# Density of states near the Fermi level and work function of films that contain aluminium

Here we look at 9 films that contain aluminium. For each one, the density of states near the Fermi level and work function were computed with PBEsol, using SIESTA 5.4.2, and the results are collected in the table. The structures used here were relaxed beforehand with r2SCAN, another method.

```
crystal	crystal structure	film	DOS within 0.2 eV of the Fermi level (states/eV per atom)	work function (eV)
ZrAlNi(10-10)	P-62m	5.9 Å	0.888	3.202
HfAl2(10-10)	P6_3/mmc	4.5 Å	0.848	3.608
Al5Co4Ru(101)	P4/mmm	11.2 Å	0.682	3.860
Ti4Al3(0001)	P6_3/m	11.2 Å	1.022	3.977
TiAlNi2(110)	Heusler	4.1 Å	1.099	3.982
Al2Pt(311)	antifluorite	3.6 Å	0.673	4.050
Al2Cu(111)	antifluorite	6.6 Å	0.539	4.136
AlCu(11-20)	WC type	4.1 Å	0.441	4.247
Al2CoNi(100)	P2_1	13.7 Å	0.651	4.424
```

The highest density of states near the Fermi level belongs to TiAlNi2(110) (1.099 states/eV per atom), the lowest to AlCu(11-20) (0.441 states/eV per atom). In this table, density of states near the Fermi level and work function tend to pull against each other, with a higher density of states near the Fermi level in most cases pairing with a smaller work function. Not every pair follows this rule. TiAlNi2(110) has a higher density of states near the Fermi level than HfAl2(10-10) (1.099 states/eV per atom against 0.848 states/eV per atom), yet its work function is larger: 3.982 eV against 3.608 eV.